Net spin moment per atom and degree of spin polarisation near the Fermi level of crystals that contain oxygen

For 9 crystals that contain oxygen we compute the net spin moment per atom and degree of spin polarisation near the Fermi level with WC, using Quantum ESPRESSO, and collect the results in the table below. A relaxation with PBE precedes these calculations and fixes the crystal structures. The formula of each crystal fixes its mean atomic mass, so this column is not a computed result.

\begin{tabular}{lrrr}
\hline
crystal & net moment per atom (μB) & mean atomic mass (u) & degree of spin polarisation (\%) \\
\hline
Ba2FeMoO6 (Fm-3m) & 0.40 & 52 & 100.00 \\
Ba2CoMoO6 (Fm-3m) & 0.30 & 53 & 100.00 \\
Sr2RuSnO6 (I4/m) & 0.20 & 49 & 99.40 \\
La2RuBiO6 (R3) & 0.10 & 68 & 99.33 \\
TaV2MoO6 (R3) & 0.31 & 47 & 75.73 \\
TiNbO4 (I-4m2) & 0.11 & 34 & 67.57 \\
Sr2MgReO6 (Fm-3m) & 0.09 & 48 & 60.34 \\
FeNi2O3 (P-3m1) & 0.72 & 37 & 28.49 \\
La2AlFeO6 (Fm-3m) & 0.34 & 46 & 22.32 \\
\hline
\end{tabular}

A near match in degree of spin polarisation near the Fermi level between Sr2RuSnO6 (99.40 %) and La2RuBiO6 (99.33 %) does not carry over to the mean atomic mass, which is 49 u for the one and 68 u for the other. As a rule, though not without exception, the crystals with the higher degree of spin polarisation near the Fermi level also show the higher mean atomic mass.

One exception concerns Ba2FeMoO6 and La2RuBiO6: Ba2FeMoO6 has the higher degree of spin polarisation near the Fermi level, 100.00 % compared with 99.33 %, but its mean atomic mass, 52 u, is lower than the 68 u of La2RuBiO6. The mean degree of spin polarisation near the Fermi level is 50.27 % among the 3 crystals that contain iron and 83.73 % among the others. The calculations say nothing about whether all of these crystals can be made. Some of them are purely hypothetical.